For 7 crystals of space group R3, the lattice parameter a and density of states near the Fermi level were calculated with r2SCAN+rVV10. The calculations were done in the unnamed plane-wave code. The table shows the results. The mean atomic mass column was not calculated. It comes from the formula of each crystal.

```
crystal,a (Å),mean atomic mass (u),DOS within 0.2 eV of the Fermi level (states/eV per atom)
Co3PdSi4,6.310,49,0.41
Co3PdSi3Ge,6.362,55,0.41
Co3NiSi4,6.199,43,0.37
Ti3Te5Se,6.493,96,0.42
Hf3Te5Se,6.821,139,0.10
Al4Pt3Ir,6.880,111,0.43
Co3PtSi4,6.335,61,0.41
```

The largest lattice parameter a in the table belongs to Al4Pt3Ir (6.880 Å). The smallest lattice parameter a belongs to Co3NiSi4 (6.199 Å). When the mean atomic mass is higher, the lattice parameter a is usually larger too. The trend does not hold for Hf3Te5Se and Al4Pt3Ir. Hf3Te5Se has a mean atomic mass of 139 u, while Al4Pt3Ir has 111 u. However, Hf3Te5Se has a lattice parameter a of 6.821 Å, which is smaller than the 6.880 Å of Al4Pt3Ir.